Crystals that contain zirconium, with calculated density of states near the Fermi level and Fermi velocity

The following 8 crystals that contain zirconium were calculated with PBEsol in GPAW, and the table reports their density of states near the Fermi level and Fermi velocity. The mean atomic mass requires no calculation beyond the chemical formula of each crystal.

| crystal | DOS within 0.2 eV of the Fermi level (states/eV per atom) | mean atomic mass (u) | mean Fermi velocity (×10⁵ m/s) |
|---|---|---|---|
| ZrTi (Pmmn) | 1.14 | 69.55 | 2.53 |
| ZrCu (P4/nmm) | 0.59 | 77.39 | 4.73 |
| ZrPt (Cmcm) | 0.45 | 143.15 | 4.25 |
| ZrAg (CsCl type) | 1.50 | 99.55 | 2.92 |
| ZrGe (NiAs type) | 0.36 | 81.93 | 4.35 |
| ZrRh2Sn (Heusler) | 0.94 | 103.94 | 2.90 |
| Zr2NiPt (P4/mmm) | 1.11 | 109.06 | 4.01 |
| ZrAlCd2 (Heusler) | 0.91 | 85.76 | 3.90 |

Crystals with a higher Fermi velocity tend to have a lower density of states near the Fermi level, although the trend is not without exceptions. ZrCu and ZrPt run counter to this tendency. ZrCu has the higher Fermi velocity of the two, 4.73 ×10⁵ m/s against 4.25 ×10⁵ m/s, but a higher density of states near the Fermi level, 0.59 states/eV per atom against 0.45 states/eV per atom. The Fermi velocity is highest for ZrCu and lowest for ZrTi, with values of 4.73 ×10⁵ m/s and 2.53 ×10⁵ m/s respectively.